Comparing volume per atom and density in crystals of two elements

Using LAMMPS 22 Jul 2025 with EAM, the volume per atom and density were calculated for 19 crystals of two elements. The table below shows what came out. We should keep in mind that the mean atomic mass is not a calculated result. It is simply read off from the formula.

| crystal | structure | volume per atom (Å³) | density (g/cm³) | mean atomic mass (u) |
|---|---|---|---|---|
| Al5Co | P4/mmm | 15.66 | 3.426 | 32.3 |
| AlNi | C2/m | 12.25 | 5.806 | 42.8 |
| Fe4Ni | R-3m | 11.69 | 8.014 | 56.4 |
| CoCu3 | Fm-3m | 12.21 | 8.486 | 62.4 |
| Fe3Mo | Fm-3m | 12.45 | 8.783 | 65.9 |
| Ni3Cu5 | Cm | 11.63 | 8.812 | 61.7 |
| CoCu | C2/m | 11.48 | 8.858 | 61.2 |
| CoCu | C2 | 11.43 | 8.893 | 61.2 |
| CoCu3 | Cmmm | 11.64 | 8.898 | 62.4 |
| CoNi3 | Cmmm | 10.96 | 8.899 | 58.8 |
| TiW | R3 | 17.31 | 11.113 | 115.9 |
| AgPb3 | Fm-3m | 26.98 | 11.225 | 182.4 |
| TaMo | P4/nmm | 16.65 | 13.806 | 138.4 |
| W3Mo4 | C2/m | 15.83 | 14.018 | 133.6 |
| Au3Pb | Cu3Au type | 20.07 | 16.511 | 199.5 |
| W3Mo | P-1 | 15.88 | 16.927 | 161.9 |
| CoAu4 | I4/m | 15.79 | 17.811 | 169.4 |
| CuPt2 | I4/mmm | 13.57 | 18.500 | 151.2 |
| Au4Pt | R-3m | 16.61 | 19.658 | 196.6 |

Comparing any two crystals in the table, the one with the larger volume per atom will usually have the higher mean atomic mass too. This is a general pattern rather than a rule without exceptions. One exception is given by Al5Co and Ni3Cu5, with values of volume per atom of 15.66 Å³ and 11.63 Å³ and values of mean atomic mass of 32.3 u and 61.7 u. Here the crystal with the larger volume per atom, Al5Co, has the lower mean atomic mass.

Let us look at one more case that does not follow the pattern. For TiW the volume per atom is 17.31 Å³ and for CoAu4 it is 15.79 Å³, so TiW has the larger volume per atom. Even so, its mean atomic mass of 115.9 u is lower than the value of 169.4 u for CoAu4. Looking only at the volume per atom, we could hardly tell Al5Co (15.66 Å³) from W3Mo4 (15.83 Å³). Their mean atomic mass, however, is clearly different, with 32.3 u for Al5Co and 133.6 u for W3Mo4.